For 10 films with (010) faces that contain tellurium we have calculated the density of states near the Fermi level, mean nearest-neighbour distance, work function and surface energy with PBEsol, using the unnamed code, and the results are collected in the following table.

```
crystal         crystal structure    film  DOS within 0.2 eV of the Fermi level (states/eV per atom)  mean nearest-neighbour distance (Å)  work function (eV)  surface energy (J/m²)
V2SbTeS(010)               P2_1/m   8.3 Å                                                       0.97                                 2.40                 4.5                   1.10
Pt2TeSe2S(010)                 Cm   5.7 Å                                                       0.42                                 2.40                 5.3                   0.94
PtTeSe(010)                    Cm   5.9 Å                                                       0.43                                 2.51                 5.2                   0.86
NbTe2(010)                   C2/m   7.2 Å                                                       0.58                                 2.64                 4.9                   0.77
Ta2NbTe6(010)                C2/m   3.6 Å                                                       0.83                                 2.66                 4.8                   0.63
GaIn3Te4(010)                 P-1   7.0 Å                                                       0.43                                 2.94                 4.4                   0.50
CoTe2(010)                   Pnnm  15.5 Å                                                       0.51                                 2.48                 4.7                   0.47
Cu2GeTe3(010)                Imm2   6.3 Å                                                       0.36                                 2.50                 4.8                   0.39
In2Te(010)                   C2/m  10.9 Å                                                       0.35                                 2.98                 4.2                   0.35
Cu2SnTe3(010)                Imm2  19.3 Å                                                       0.11                                 2.56                 4.5                   0.35
```

Of all the crystals in the table, V2SbTeS(010) has the highest density of states near the Fermi level, 0.97 states/eV per atom, and Cu2SnTe3(010) the lowest, 0.11 states/eV per atom. A higher density of states near the Fermi level mostly goes together with a higher surface energy in this table, although some crystals depart from this. One departure from the rule is found in Ta2NbTe6(010), whose density of states near the Fermi level of 0.83 states/eV per atom is higher than the 0.42 states/eV per atom of Pt2TeSe2S(010), while its surface energy of 0.63 J/m² is lower than the 0.94 J/m² of Pt2TeSe2S(010).